## Calculated formation energy, density and volume per atom of crystals of space group P-6m2

This table covers 6 crystals of space group P-6m2. For each crystal it gives the formation energy, density and volume per atom. The values come from calculations with PBEsol in VASP. Calculations of this kind do not show whether all of these crystals can be made. Some of them exist only on paper.

```
crystal     formation energy (eV/atom)  density (g/cm³)  volume per atom (Å³)
CaTiN2                          -1.028             3.59                  13.4
Ba2Cu2AsP                       -0.775             6.02                  23.3
ZrCo6Ge5Sn                      -0.370             8.95                  13.2
RbLi2CuS2                       -0.333             3.23                  19.5
Mn6PdIr                         -0.123            11.52                  11.3
TaMnFe4                         -0.089            10.64                  12.0
```

Crystals with a higher density mostly have a smaller volume per atom. An exception is Ba2Cu2AsP. Its density of 6.02 g/cm³ is higher than the 3.59 g/cm³ of CaTiN2. Its volume per atom of 23.3 Å³ is larger than the 13.4 Å³ of CaTiN2. Ba2Cu2AsP is denser than CaTiN2 even with the larger volume per atom. Density is the mean atomic mass divided by the volume per atom. The mean atomic mass is 85 u for Ba2Cu2AsP and 29 u for CaTiN2. The mass difference is what makes Ba2Cu2AsP denser. No crystal in the table has a volume per atom above that of Ba2Cu2AsP, which is 23.3 Å³. No crystal has one below that of Mn6PdIr, which is 11.3 Å³.